The values in this table were calculated, not taken from elsewhere: distance to the site's neighbours and change in volume per atom for 9 sulfur-doped crystals, from r2SCAN+rVV10 runs in the unnamed plane-wave code.

| crystal | crystal structure | defect | mean distance to neighbours (Å) | change in volume (%) |
|---|---|---|---|---|
| RbSn2AsBr2 | P-6m2 | S-doped, cell of 24 atoms | 3.20 | -1.42 |
| GeBi4Te7 | P-3m1 | S-doped, cell of 36 atoms | 2.76 | -0.96 |
| ThSeO | P4/nmm | S-doped, cell of 24 atoms | 3.23 | -0.82 |
| NbW3Se8 | P-6m2 | S-doped, cell of 36 atoms | 2.42 | -0.48 |
| LiCl | Immm | S-doped, +1.5% biaxial strain in the (110) plane, cell of 54 atoms | 2.58 | -0.33 |
| Ta4NbC4 | I4/m | S-doped, cell of 36 atoms | 2.41 | 2.22 |
| Si5GeN8 | Pm | S-doped, cell of 42 atoms | 2.15 | 2.51 |
| BaGeB2O6 | R-3 | S-doped, cell of 40 atoms | 1.82 | 3.24 |
| Sc2InN3 | P-3m1 | S-doped, cell of 24 atoms | 2.43 | 4.25 |

Crystals with a larger change in volume per atom mostly had a smaller distance to the site's neighbours. This did not hold for S-doped Sc2InN3 compared with S-doped Ta4NbC4. With a larger change in volume per atom of 4.25 % against 2.22 %, S-doped Sc2InN3 still had a larger distance to the site's neighbours, 2.43 Å against 2.41 Å. For the 3 crystals that contain germanium, the distance to the site's neighbours averaged 2.24 Å, compared with 2.71 Å for the remaining ones. The distance to the site's neighbours ranged from 1.82 Å for S-doped BaGeB2O6 up to 3.23 Å for S-doped ThSeO.